None of the values below were measured. The elastic constant C44, Debye temperature and volume per atom of these 6 crystals with the half-Heusler structure that contain silicon were calculated with MACE-MPA-0 in MACE.

| crystal | C44 (GPa) | elastic Debye temperature (K) | volume per atom (Å³) |
|---|---|---|---|
| CoMoSi | 96.9 | 496 | 14.3 |
| NbPtSi | 17.1 | 181 | 17.8 |
| TaNiSi | 82.7 | 390 | 14.9 |
| NbNiSi | 70.6 | 440 | 15.1 |
| VPtSi | 61.1 | 280 | 16.1 |
| VNiSi | 73.8 | 463 | 13.7 |

Looking at volume per atom alone, NbPtSi leads with 17.8 Å³, and VNiSi trails with 13.7 Å³. As a rule, the volume per atom falls as the Debye temperature rises in this table.

The tendency has exceptions, among them CoMoSi and VNiSi. Although the Debye temperature of CoMoSi is higher, at 496 K against 463 K, its volume per atom is larger: 14.3 Å³ against 13.7 Å³. On average, the volume per atom comes to 14.6 Å³ for the 3 crystals that contain nickel, and to 16.1 Å³ for the rest.